## Calculated volume per atom, shear modulus, bulk modulus and minimum optical phonon frequency of crystals of space group Cm

The table below lists volume per atom, shear modulus, bulk modulus and minimum optical phonon frequency for 8 crystals of space group Cm, all calculated at the GFN1-xTB level with tblite 0.8.0.

| crystal | volume per atom (Å³) | shear modulus (GPa) | bulk modulus (GPa) | min. optical phonon at Γ (cm⁻¹) |
|---|---|---|---|---|
| SiGe11 | 24.2 | 33.1 | 68.1 | 48.23 |
| Al2GaIn2P5 | 23.3 | 32.8 | 71.0 | 56.26 |
| Al4AsP3 | 21.4 | 35.8 | 69.6 | 72.86 |
| Al5AsP4 | 21.5 | 36.5 | 69.4 | 78.49 |
| Si5Sn2Pb | 25.8 | 20.8 | 54.3 | 30.57 |
| Al8AsP7 | 21.4 | 36.7 | 69.3 | 79.79 |
| Si2Ge5Sn5 | 27.0 | 23.6 | 65.5 | 10.78 |
| Al7InAs3P5 | 22.0 | 31.2 | 66.2 | 43.95 |

Where the volume per atom is larger, the minimum optical phonon frequency is usually lower. Against this trend, SiGe11 has a larger volume per atom than Al7InAs3P5 (24.2 Å³ and 22.0 Å³), but its minimum optical phonon frequency of 48.23 cm⁻¹ is higher than the 43.95 cm⁻¹ of Al7InAs3P5. For the rest of the table the mean volume per atom is 21.9 Å³, whereas the 3 crystals that contain silicon average 25.7 Å³.